# Calculated volume per atom and shortest interatomic distance of crystals of two elements

For 7 crystals of two elements, the volume per atom and shortest interatomic distance given in the table were obtained from PBE calculations performed with the unnamed code.

| crystal | volume per atom (Å³) | shortest distance (Å) |
|---|---|---|
| ZnF2 (rutile) | 12.2 | 2.067 |
| Ni2Si (Pnma) | 11.1 | 2.310 |
| ZnS (zinc blende) | 20.2 | 2.357 |
| Mo3Si (Pm-3n) | 14.8 | 2.453 |
| InAs (zinc blende) | 29.6 | 2.679 |
| BaO (rock salt) | 21.6 | 2.787 |
| CaSe (rock salt) | 26.4 | 2.979 |

A larger volume per atom is mostly found in crystals whose shortest interatomic distance is also larger. Not all pairs follow the trend. For Ni2Si, the shortest interatomic distance is larger than for ZnF2 (2.310 Å against 2.067 Å), while the volume per atom of Ni2Si (11.1 Å³) is smaller than that of ZnF2 (12.2 Å³). The largest volume per atom in the table is found for InAs, at 29.6 Å³, and the smallest for Ni2Si, at 11.1 Å³.